The 13 sheets that contain chlorine in the table are listed with their ionisation energy, electron affinity and energy above the bulk. These were obtained from calculations with r2SCAN+D3(BJ) in GPAW.

| crystal | form | ionisation energy (eV) | electron affinity (eV) | energy above the bulk (J/m²) |
|---|---|---|---|---|
| CuCl2 | single layer | 7.1 | 6.30 | 0.20 |
| ZnGeCl6 | 2 layers | 8.0 | 5.03 | 0.18 |
| BiClO | 2 layers | 7.7 | 4.65 | 0.43 |
| InSb2S4Cl | 2 layers | 6.1 | 4.26 | 0.45 |
| GaTeCl | 2 layers | 6.9 | 4.22 | 0.24 |
| ScAlCl6 | single layer | 8.4 | 4.05 | 0.17 |
| CdCl2 | 5 layers | 8.3 | 4.02 | 0.20 |
| YCl3 | single layer | 8.8 | 3.20 | 0.14 |
| Zn3CdCl8 | single layer | 8.2 | 3.08 | 0.20 |
| CaMg2Cl6 | single layer | 8.6 | 2.42 | 0.18 |
| AlCl3 | single layer | 8.3 | 2.00 | 0.18 |
| MgCl2 | 2 layers | 8.6 | 1.71 | 0.20 |
| AlClO | 3 layers | 8.2 | 1.40 | 0.25 |

Crystals with a higher ionisation energy mostly have a lower energy above the bulk. CdCl2 and ZnGeCl6 run against this tendency. CdCl2 has the higher ionisation energy, 8.3 eV against 8.0 eV, but its energy above the bulk, 0.20 J/m², is higher than the 0.18 J/m² of ZnGeCl6.

The same deviation also occurs for AlClO and CuCl2. With 8.2 eV, AlClO has the higher ionisation energy of the two (CuCl2: 7.1 eV), yet its energy above the bulk of 0.25 J/m² is higher than the 0.20 J/m² of CuCl2. In the table, InSb2S4Cl has the highest energy above the bulk, at 0.45 J/m², and YCl3 has the lowest energy above the bulk, at 0.14 J/m².